## Crystals of space group P4/nmm: mean nearest-neighbour distance and elastic constant C13

We calculated the mean nearest-neighbour distance and elastic constant C13 of 7 crystals of space group P4/nmm with MACE-MPA-0, using MACE. The values are collected below.

```
crystal     mean nearest-neighbour distance (Å)  C13 (GPa)
Pd2PtIrGe2                               2.4478        126
ZrNbCN                                   2.2069        159
ZrSiO                                    2.2878        114
ZrSnTe                                   3.0062         48
HfTaC2                                   2.2430        152
Al4CoNi                                  2.4451         78
TaSiSb                                   2.6913        128
```

Across the table the mean nearest-neighbour distance ranges from 2.2069 Å for ZrNbCN to 3.0062 Å for ZrSnTe. The mean nearest-neighbour distance mostly runs against the elastic constant C13. A crystal whose elastic constant C13 is higher usually has a smaller mean nearest-neighbour distance. TaSiSb and ZrSiO break the pattern. TaSiSb has the higher elastic constant C13, 128 GPa to 114 GPa, but its mean nearest-neighbour distance is larger, 2.6913 Å to 2.2878 Å.